### Elastic constant C12, density and elastic constant C33 in crystals that contain manganese

With PET-OMat-S in UPET, we calculate the elastic constant C12, density and elastic constant C33 of 9 crystals that contain manganese and list them below. Calculations of this kind do not tell us whether all of these crystals can be made. Some of them exist only on paper.

```
crystal,structure,C12 (GPa),density (g/cm³),C33 (GPa)
Li2MnCoP2,P-4m2,28.3,3.909,105.47
MnNi6Pt5,P4/mmm,128.6,14.578,231.76
Mn2Ni9Pt,P4/mmm,151.7,9.972,252.44
MnCdPI,P3m1,36.0,5.610,85.98
Mn6PtIr,P-6m2,154.2,12.680,298.52
Mn6AlBSb,P-6,86.3,7.095,137.42
MnFe2Pt3,P4/mmm,92.3,14.562,257.44
Mn3Al2Co3,P-4m2,114.7,6.730,163.33
Mn3CoTe4,P-3m1,29.9,7.065,76.78
```

The density ranges from 3.909 g/cm³ for Li2MnCoP2 to 14.578 g/cm³ for MnNi6Pt5. Where the elastic constant C33 is higher, the density tends to be higher too. Compare Li2MnCoP2 and Mn3CoTe4. The elastic constant C33 of Li2MnCoP2 is higher, 105.47 GPa against 76.78 GPa, but its density is lower: 3.909 g/cm³ against 7.065 g/cm³. The trend fails for Mn6PtIr and MnNi6Pt5 too. Here Mn6PtIr carries the higher elastic constant C33 (298.52 GPa against 231.76 GPa), while the density of Mn6PtIr, 12.680 g/cm³, is lower than the 14.578 g/cm³ of MnNi6Pt5. If we take the 4 crystals that contain platinum, their density averages 12.948 g/cm³. The rest average 6.082 g/cm³. The elastic constant C33 hardly separates Mn2Ni9Pt (252.44 GPa) from MnFe2Pt3 (257.44 GPa), but the density does, with 9.972 g/cm³ against 14.562 g/cm³.